**Densities of states near the Fermi level computed for crystals of space group R-3m**

Calculations with rev-vdW-DF2 in VASP 6.6.1 were carried out for 7 crystals of space group R-3m, and the resulting densities of states near the Fermi level are tabulated below. Prior to these calculations, the structures had been relaxed with rVV10. Mean atomic masses are taken from the chemical formula and are not results of the calculations.

```
crystal  mean atomic mass (u)  DOS within 0.2 eV of the Fermi level (states/eV per atom)
In3Ge2                  97.94                                                      0.488
Si2C3                   18.44                                                      0.203
Si3Ge2                  45.90                                                      0.430
Sn2C3                   54.69                                                      0.244
Ga3Ge2                  70.89                                                      0.448
Ge2Sn3                 100.28                                                      0.542
Ge2C3                   36.26                                                      0.160
```

Ge2Sn3 has the highest density of states near the Fermi level of the table, 0.542 states/eV per atom, and Ge2C3 the lowest, 0.160 states/eV per atom. A tendency is seen for the mean atomic mass to be higher in crystals whose density of states near the Fermi level is higher. This does not hold for Si2C3 and Ge2C3. The density of states near the Fermi level of Si2C3 is higher, 0.203 states/eV per atom against 0.160 states/eV per atom, while its mean atomic mass is lower, 18.44 u against 36.26 u. Averaged over the 3 crystals that contain carbon, the density of states near the Fermi level is 0.202 states/eV per atom. Over the other crystals it is 0.477 states/eV per atom. The density of states near the Fermi level does not change monotonically in the series Si2C3 0.203 states/eV per atom, Ge2C3 0.160 states/eV per atom, Sn2C3 0.244 states/eV per atom, although only one element is replaced down its group.